Here we collect 7 crystals of 5 elements. For each, the band gap, volume per atom and effective electron mass were calculated with PBEsol, using VASP.

```
crystal	band gap (eV)	volume per atom (Å³)	electron mass (mₑ)
KLaTiSnO6 (F-43m)	2.951	12.51	2.8
SrCa3Hf2Sn2O12 (P-4)	4.156	12.82	0.4
KLaZrSnO6 (P-42_1m)	2.889	13.46	0.4
SrCaZrHfO6 (F-43m)	3.448	13.77	0.5
Zr2HfTiS6O2 (C2)	0.651	21.26	0.4
Al2GaInSeS5 (Pm)	0.826	23.31	0.4
Al7InSb3As2P3 (Pm)	0.427	24.74	0.3
```

The band gap ranges from 0.427 eV for Al7InSb3As2P3 up to 4.156 eV for SrCa3Hf2Sn2O12. There is a general tendency for the band gap to be smaller in crystals whose volume per atom is larger. Not every pair follows this. Although SrCa3Hf2Sn2O12 has a larger volume per atom than KLaTiSnO6 (12.82 Å³ against 12.51 Å³), its band gap is larger (4.156 eV against 2.951 eV). The mean band gap is 3.332 eV among the 3 crystals that contain tin and 1.338 eV among the rest.